For 12 point defects in crystals that contain tin, the maximum shift of a host atom, outward shift of the neighbours and maximum gap near the Fermi level were calculated in VASP at the rev-vdW-DF2 level and are listed below.

| crystal | crystal structure | defect | max. shift of a host atom (Å) | mean outward shift of neighbours (Å) | max. gap near the Fermi level (eV) |
|---|---|---|---|---|---|
| SnBiSbSe4 | R3m | Sb vacancy, cell of 27 atoms | 0.2 | 0.04 | 0.23 |
| Ge3SnS4 | Pm | S vacancy (site 1 of 4), cell of 31 atoms | 0.3 | −0.31 | 0.79 |
| GeSnSeS | Pm | Se-on-S antisite (next to 3 Sn), cell of 32 atoms | 0.1 | 0.08 | 0.54 |
| SnPbO2 | P4mm | Sn-on-Pb antisite, cell of 32 atoms | 0.1 | −0.05 | 0.68 |
| SnSeS | P3m1 | S-on-Sn antisite (next to 6 Se), cell of 24 atoms | 0.1 | −0.10 | 0.29 |
| HfSnS4 | P3m1 | Hf vacancy, cell of 23 atoms | 1.0 | 0.05 | 1.13 |
| SnICl | Pnma | Sn-on-Cl antisite, cell of 24 atoms | 0.4 | 0.12 | 0.86 |
| SnBi4Te7 | P-3m1 | Te-on-Bi antisite (site 2 of 2), cell of 36 atoms | 0.1 | −0.03 | 0.22 |
| MgSn3O4 | Pmm2 | Sn vacancy (site 1 of 2), cell of 31 atoms | 0.2 | 0.11 | 0.99 |
| SnBiSbTe4 | R3m | Bi-on-Sb antisite, cell of 28 atoms | 0.1 | 0.05 | 0.25 |
| Sn4SeS7 | P3m1 | S vacancy (site 7 of 7), cell of 35 atoms | 0.6 | 0.06 | 0.50 |
| SnBr2 | Pnma | Br vacancy (1-fold site), cell of 23 atoms | 0.7 | 0.71 | 1.49 |

Crystals with a larger maximum gap near the Fermi level mostly have a larger maximum shift of a host atom as well, though not in every case. One exception: the Se-on-S antisite in GeSnSeS has the larger maximum gap near the Fermi level (0.54 eV against 0.23 eV for the Sb vacancy in SnBiSbSe4), yet its maximum shift of a host atom (0.1 Å) is smaller than that of the Sb vacancy in SnBiSbSe4 (0.2 Å). Splitting the table, the 3 crystals that contain bismuth average 0.23 eV in maximum gap near the Fermi level, while the remaining ones average 0.81 eV.